# Crystals of three elements compared by elastic constant C11, elastic constant C44 and formation energy

For 8 crystals of three elements the table gives elastic constant C11, elastic constant C44 and formation energy. The numbers were calculated with MACE-MPA-0, run in MACE.

```
crystal,structure,C11 (GPa),C44 (GPa),formation energy (eV/atom)
YZrN2,R-3m,377,136.8,-1.7725
Hf2Ta3C5,I4/mmm,635,203.2,-0.8192
Y3Zn2Au,P4/mmm,99,39.2,-0.5400
Al4NiRu,R-3m,165,37.8,-0.3959
Ga2SiSe,I-42d,78,28.3,-0.2099
Na7Pt4Sb,R3,26,1.2,-0.0929
In3Ni9C,P4/mmm,248,82.1,-0.0626
Co8RhRu,P3m1,367,82.3,0.0718
```

A higher elastic constant C44 usually comes with a higher elastic constant C11 here, with some exceptions. Compare Y3Zn2Au and Al4NiRu. The elastic constant C44 of Y3Zn2Au is higher (39.2 GPa against 37.8 GPa), but its elastic constant C11 is lower (99 GPa against 165 GPa). Looking at elastic constant C44, the range runs from 1.2 GPa for Na7Pt4Sb up to 203.2 GPa for Hf2Ta3C5.